Worked example: effective hole mass and minimum direct gap of crystals that contain zirconium

For this exercise we calculated the effective hole mass and minimum direct gap of 12 crystals that contain zirconium with PBEsol, using SIESTA 5.4.2, and collected the results in the table.

```
crystal,hole mass (mₑ),minimum direct gap (eV)
Zr2HfSiO8 (Pmmm),2.3,1.54
Zr3GeO8 (Pmmm),1.9,1.10
SrZr2PbO6 (I-42m),1.7,3.37
ZrSnPb2O6 (P4/mmm),1.6,2.33
ZrSi2GeO8 (P2/m),1.5,1.34
Ba3ZrSn2O9 (P4/mmm),1.4,1.66
Sr2ZrHfO6 (P4/m),1.2,3.51
Ba3ZrHf2O9 (P4/mmm),1.2,3.42
Zr4SO7 (Pmm2),1.2,1.67
Zr2SiN4 (I-42d),1.0,1.37
ZrSiGeN4 (I2_12_12_1),0.9,2.86
BaZrN2 (P4/nmm),0.4,0.87
```

The effective hole mass is largest for Zr2HfSiO8, at 2.3 mₑ, and smallest for BaZrN2, at 0.4 mₑ. We looked for a link between the effective hole mass and the minimum direct gap in this table and found none that is clear. Among the crystals that contain oxygen, 9 in number, the effective hole mass averages 1.6 mₑ. The other crystals average 0.8 mₑ.